VASP 6.6.1 calculations at the SCAN+rVV10 level were carried out for 6 films with (100) faces, and the resulting density of states near the Fermi level and work function are tabulated below. Prior to these calculations, all structures were relaxed using r2SCAN.

| crystal | crystal structure | film | DOS within 0.2 eV of the Fermi level (states/eV per atom) | work function (eV) |
|---|---|---|---|---|
| Cd2TeSe(100) | P4/nmm | 6.2 Å | 0.31 | 5.00 |
| WP2(100) | C2/m | 11.1 Å | 0.40 | 4.83 |
| In3SbTe2(100) | Immm | 6.5 Å | 0.53 | 4.46 |
| YPd2Ge2(100) | I4/mmm | 8.4 Å | 0.54 | 4.44 |
| CaNiGe(100) | P4/nmm | 8.3 Å | 0.65 | 3.37 |
| Ba2IrO4(100) | I4/mmm | 10.0 Å | 0.53 | 3.24 |

Where the work function is larger, the density of states near the Fermi level is, as a rule, lower. Against this trend, the density of states near the Fermi level of YPd2Ge2(100) (0.54 states/eV per atom) is higher than that of Ba2IrO4(100) (0.53 states/eV per atom), even though the work function of YPd2Ge2(100) (4.44 eV) is larger than that of Ba2IrO4(100) (3.24 eV). Among the crystals listed, Cd2TeSe(100) has the largest work function, at 5.00 eV, and Ba2IrO4(100) the smallest, at 3.24 eV.